This table holds calculated effective electron mass and mean nearest-neighbour distance for 14 crystals that contain oxygen. The method is PBEsol+U, the program SIESTA 5.4.2. These results say nothing about whether every crystal listed can be made. Some of them exist only on paper.

```
crystal,electron mass (mₑ),mean nearest-neighbour distance (Å)
Rb3VO8 (I-42m),3.1,1.828
Li6CoO4 (P4_2/nmc),1.5,1.935
V2MoO8 (Cmm2),0.8,1.745
HfTiO4 (I-4m2),0.8,1.989
Zr2HfTiO8 (P2),0.8,2.016
Sr2ZrTiO6 (P4/mcc),0.8,2.118
ZrGeO4 (I-4m2),0.6,1.953
BaSrZrTiO6 (F-43m),0.6,2.165
Li6CdO4 (P4_2/nmc),0.5,1.958
Li6HgO4 (P4_2/nmc),0.5,1.957
MgTiO3 (P4mm),0.5,1.907
AlGaCu2O4 (P-3m1),0.5,1.886
ScInCu2O4 (C2/m),0.5,1.917
NaInO2 (R-3m),0.3,2.279
```

No clear link between mean nearest-neighbour distance and effective electron mass appears in these data. The largest mean nearest-neighbour distance in the table belongs to NaInO2, 2.279 Å, the smallest to V2MoO8, 1.745 Å.